We compute the net spin moments per atom of 10 crystals of three elements with r2SCAN, using VASP, and collect the results in the table below. The crystal structures come from a prior relaxation with PBEsol. The mean atomic mass column reflects the composition only and is not a result of the calculations.

```
crystal   structure  mean atomic mass (u)  net moment per atom (μB)
Co3Ni4Cu       P2/m                    59                     1.020
SmAsO4       I4_1/a                    48                     0.833
SrMnO3       C222_1                    38                     0.600
Er2Si2O7       C2/m                    46                     0.545
Mn3NiF8       P-42m                    31                     0.250
Ti2CrN3        C2/m                    32                     0.245
ZnCoO3          R-3                    34                     0.200
Ni2CuO3        C2/m                    38                     0.057
VW2N3          Immm                    77                     0.000
KFeSe2         C2/c                    63                     0.000
```

The entries do not reveal a consistent dependence of the mean atomic mass on the net spin moment per atom.